**The minimum direct gap, electron affinity, surface energy and ionisation energy of films that contain antimony from calculation**

The minimum direct gap, electron affinity, surface energy and ionisation energy reported here for 15 films that contain antimony are calculated values. I obtained them with PBE, as implemented in Quantum ESPRESSO, and list them in the table.

| crystal | crystal structure | film | minimum direct gap (eV) | electron affinity (eV) | surface energy (J/m²) | ionisation energy (eV) |
|---|---|---|---|---|---|---|
| Al4GaSbAs4(11-20) | R3m | 6.2 Å | 0.226 | 4.905 | 0.64 | 5.13 |
| Al4SbAsP2(11-20) | R3m | 10.1 Å | 0.865 | 4.517 | 0.62 | 4.99 |
| Al2Ga2SbAs3(11-20) | R3m | 6.2 Å | 0.382 | 4.777 | 0.58 | 5.06 |
| In5Sb2As3(100) | Imm2 | 6.8 Å | 0.649 | 4.301 | 0.42 | 4.78 |
| Ga5SbAs2P2(11-20) | R3m | 4.1 Å | 1.731 | 3.738 | 0.41 | 5.28 |
| Al2Ga3Sb5(11-20) | R3m | 4.4 Å | 1.338 | 3.829 | 0.40 | 4.94 |
| Al2Ga2InSb5(11-20) | R3m | 4.5 Å | 1.365 | 3.791 | 0.37 | 4.95 |
| Al2GaIn2Sb5(11-20) | R3m | 4.5 Å | 1.348 | 3.776 | 0.34 | 4.94 |
| InSb(10-10) | wurtzite | 16.2 Å | 0.288 | 4.229 | 0.31 | 4.52 |
| Ga2InSb2P(11-20) | P3m1 | 4.3 Å | 1.486 | 3.795 | 0.26 | 5.12 |
| CdSbS2Cl(001) | Pnma | 19.2 Å | 0.933 | 4.491 | 0.23 | 5.41 |
| Ga3B2SbAs4(11-20) | R3m | 7.7 Å | 0.980 | 4.067 | 0.22 | 4.92 |
| InAuSb2(11-20) | R3m | 6.8 Å | 0.405 | 4.026 | 0.21 | 4.23 |
| NaSb(001) | P2_1/c | 11.2 Å | 0.921 | 2.679 | 0.18 | 3.50 |
| NaSbSeS(11-20) | R3m | 4.1 Å | 2.057 | 2.856 | 0.12 | 4.72 |

The electron affinity ranges from 2.679 eV for NaSb(001) to 4.905 eV for Al4GaSbAs4(11-20). Crystals with a larger minimum direct gap tend to have a smaller electron affinity, although the trend is not strict. An exception is Ga2InSb2P(11-20): its minimum direct gap of 1.486 eV is larger than that of NaSb(001) (0.921 eV), but its electron affinity is larger, 3.795 eV compared with 2.679 eV. Of the crystals in the table, 6 contain arsenic. Their electron affinity averages 4.384 eV, against 3.719 eV for all others.